This memo covers 11 films with (001) faces that contain oxygen. For each one the table gives mean nearest-neighbour distance, electron affinity and band gap, as calculated with r2SCAN in the unnamed plane-wave code.

```json
[
  {"crystal": "ZrSeO(001)", "crystal structure": "P2_13", "film": "5.8 Å", "mean nearest-neighbour distance (Å)": 2.1559, "electron affinity (eV)": 3.28, "band gap (eV)": 2.2},
  {"crystal": "Ag2SO3(001)", "crystal structure": "P2_1/c", "film": "9.4 Å", "mean nearest-neighbour distance (Å)": 1.7613, "electron affinity (eV)": 3.29, "band gap (eV)": 2.9},
  {"crystal": "HfO2(001)", "crystal structure": "rutile", "film": "4.9 Å", "mean nearest-neighbour distance (Å)": 1.9919, "electron affinity (eV)": 1.87, "band gap (eV)": 3.1},
  {"crystal": "Ge2SnO6(001)", "crystal structure": "C2/c", "film": "7.9 Å", "mean nearest-neighbour distance (Å)": 1.8018, "electron affinity (eV)": 5.85, "band gap (eV)": 1.6},
  {"crystal": "SnO2(001)", "crystal structure": "Pbcn", "film": "5.2 Å", "mean nearest-neighbour distance (Å)": 1.9964, "electron affinity (eV)": 6.14, "band gap (eV)": 1.5},
  {"crystal": "SrCoGe2O6(001)", "crystal structure": "C2/c", "film": "10.5 Å", "mean nearest-neighbour distance (Å)": 1.8409, "electron affinity (eV)": 2.89, "band gap (eV)": 1.7},
  {"crystal": "ZrTiO4(001)", "crystal structure": "P2/c", "film": "10.2 Å", "mean nearest-neighbour distance (Å)": 1.9300, "electron affinity (eV)": 3.62, "band gap (eV)": 2.7},
  {"crystal": "ZrHfO4(001)", "crystal structure": "P-42_1m", "film": "12.9 Å", "mean nearest-neighbour distance (Å)": 2.0023, "electron affinity (eV)": 1.77, "band gap (eV)": 4.1},
  {"crystal": "MgTaNbO6(001)", "crystal structure": "P-42_1m", "film": "9.2 Å", "mean nearest-neighbour distance (Å)": 1.8763, "electron affinity (eV)": 5.74, "band gap (eV)": 2.2},
  {"crystal": "Na2Be2O3(001)", "crystal structure": "P2_1/c", "film": "7.4 Å", "mean nearest-neighbour distance (Å)": 1.7700, "electron affinity (eV)": 1.26, "band gap (eV)": 3.6},
  {"crystal": "BaO2(001)", "crystal structure": "I4/mmm", "film": "13.7 Å", "mean nearest-neighbour distance (Å)": 1.8782, "electron affinity (eV)": 1.81, "band gap (eV)": 2.8}
]
```

Sorting by electron affinity mostly sorts by band gap in reverse: crystals with a larger electron affinity generally show a smaller band gap. ZrTiO4(001) and SrCoGe2O6(001) are a case where it does not hold. ZrTiO4(001) has 3.62 eV for electron affinity and SrCoGe2O6(001) has 2.89 eV, yet the band gap of ZrTiO4(001) is larger, at 2.7 eV against 1.7 eV. The band gap is largest for ZrHfO4(001), at 4.1 eV, and smallest for SnO2(001), at 1.5 eV.